A table of density of states near the Fermi level and work function for films with (010) faces

Here we look at 10 films with (010) faces. For each one, PBEsol calculations in GPAW 26.7.0 gave the density of states near the Fermi level and work function shown in the table. The crystal structures were relaxed beforehand with another method, PBE.

| crystal | crystal structure | film | DOS within 0.2 eV of the Fermi level (states/eV per atom) | work function (eV) |
|---|---|---|---|---|
| WP2(010) | Cmc2_1 | 5.6 Å | 0.79 | 5.040 |
| VMoGe4(010) | P2_1/m | 3.4 Å | 1.25 | 4.552 |
| WSiGe(010) | – | 8 Å, Ge at the surface | 0.63 | 4.387 |
| In2Ir(010) | Fddd | 7.5 Å | 0.66 | 4.385 |
| TiTaSiGe(010) | Cm | 7.1 Å | 0.82 | 4.329 |
| TiAl2(010) | Cmmm | 18.2 Å | 0.46 | 4.283 |
| Hg(010) | bcc | 11.3 Å | 0.20 | 4.244 |
| ZrTiSi2(010) | Pmc2_1 | 15.5 Å | 0.63 | 3.806 |
| Nb3CN2(010) | Immm | 8.8 Å | 0.47 | 3.415 |
| ZrSi(010) | Cmcm | 5.0 Å | 0.51 | 3.358 |

Crystals with a higher density of states near the Fermi level mostly have a larger work function as well. An exception is ZrSi(010): its density of states near the Fermi level is higher than that of Hg(010) (0.51 states/eV per atom against 0.20 states/eV per atom), yet its work function is smaller (3.358 eV against 4.244 eV).

Take one more pair, TiTaSiGe(010) and WSiGe(010). The density of states near the Fermi level is 0.82 states/eV per atom for TiTaSiGe(010) and 0.63 states/eV per atom for WSiGe(010), so TiTaSiGe(010) has the higher density of states near the Fermi level. Still, the work function of TiTaSiGe(010) (4.329 eV) is smaller than that of WSiGe(010) (4.387 eV). The largest work function in the table belongs to WP2(010) (5.040 eV), the smallest to ZrSi(010) (3.358 eV).